Below are PBEsol values of effective electron mass and band gap for 10 crystals that contain sulfur, obtained with CP2K 2026.2. Before these calculations, each structure was relaxed with r2SCAN. Mean atomic masses are taken from the formulas rather than computed.

| crystal | structure | electron mass (mₑ) | band gap (eV) | mean atomic mass (u) |
|---|---|---|---|---|
| Zn4TeSe2S | Cm | 0.1 | 0.69 | 72.39 |
| LaScB2S6 | R-3 | 0.9 | 1.81 | 39.78 |
| NaCuH2S2 | Pm | 0.3 | 1.43 | 25.45 |
| ZnPb3SeS3 | Pm | 0.6 | 0.81 | 107.77 |
| HgPb3S4 | P3m1 | 0.2 | 0.61 | 118.80 |
| In4Te5S | Cm | 0.1 | 0.44 | 112.93 |
| Zn2CdS3 | Cmc2_1 | 0.1 | 1.56 | 56.56 |
| Zn8Se3S5 | P3m1 | 0.1 | 1.26 | 57.52 |
| NaLiH2S2 | Pm | 0.5 | 3.17 | 16.01 |
| Bi4S3O3 | P2/m | 0.3 | 0.39 | 98.01 |

A larger band gap tends to go with a lower mean atomic mass. One departure: HgPb3S4 exceeds Bi4S3O3 in band gap (0.61 eV against 0.39 eV), while its mean atomic mass of 118.80 u is higher than the 98.01 u of Bi4S3O3.